Each of the 11 oxygen vacancies below was calculated with SevenNet-l3i5 in SevenNet, and the table gives the resulting outward shift of the neighbours and defect formation energy.

```
crystal,crystal structure,defect,mean outward shift of neighbours (Å),defect formation energy (eV)
TeO2,P4_32_12,"O vacancy, cell of 23 atoms",-0.260,1.0
Zn5CdO6,R3,"O vacancy (site 2 of 4), cell of 23 atoms",-0.198,3.4
Sc2GaInO6,P-3m1,"O vacancy (next to 3 Ga and 1 Sc), cell of 29 atoms",0.333,3.4
SiGeO4,P2_1/c,"O vacancy (next to 2 Ge and 1 Si), cell of 35 atoms",0.029,4.5
YNbO4,P2_1,"O vacancy (site 1 of 4), cell of 23 atoms",0.157,4.7
SiO2,Ima2,"O vacancy (site 3 of 3), cell of 35 atoms",-0.340,5.5
MgZnO2,P4/mmm,"O vacancy (next to 4 Mg and 2 Zn), cell of 31 atoms",-0.044,5.6
Si3GeO8,P2/m,"O vacancy (site 3 of 4), cell of 47 atoms",0.176,5.9
SrBe3O4,P-62c,"O vacancy (5-fold site), cell of 47 atoms",-0.117,6.7
Y2O3,P-3m1,"O vacancy (4-fold site), cell of 29 atoms",-0.048,6.9
Al2Ga2SiO8,C2/m,"O vacancy (next to 2 Al and 1 Si), cell of 25 atoms",-0.031,6.9
```

In this table the outward shift of the neighbours and the defect formation energy show no clear relation. The energies listed are for neutral defects, where atoms are exchanged with the pure elements.